Work function and density of states near the Fermi level for a set of films with (100) faces

The table below lists the work function and density of states near the Fermi level of 11 films with (100) faces, as calculated with LDA in VASP. The structures on which these results rest had been relaxed with PBEsol beforehand.

| crystal | crystal structure | film | work function (eV) | DOS within 0.2 eV of the Fermi level (states/eV per atom) |
|---|---|---|---|---|
| VPt3(100) | I4/mmm | 5.8 Å | 5.3 | 1.26 |
| ScCo2Si2(100) | I4/mmm | 3.7 Å | 4.7 | 0.89 |
| LiIr3(100) | Imm2 | 8.0 Å | 4.8 | 0.88 |
| LaMg2Zn2(100) | – | 9 Å, La at the surface | 3.5 | 0.84 |
| NiPd2RuGe2(100) | P4/nmm | 7.3 Å | 5.0 | 0.72 |
| SrRu2As2(100) | I4/mmm | 6.3 Å | 4.2 | 0.64 |
| Ti2SiGe(100) | C2/m | 4.3 Å | 3.9 | 0.58 |
| MgPb(100) | – | 11 Å, Mg at the surface | 4.0 | 0.48 |
| MgZnPb2(100) | – | 11 Å, Zn at the surface | 4.3 | 0.43 |
| Cu3Sn(100) | Pmmn | 6.4 Å | 4.9 | 0.38 |
| Ni2SiGe(100) | P2_1 | 9.2 Å | 4.9 | 0.38 |

No clear tendency links the work function with the density of states near the Fermi level in this set of crystals.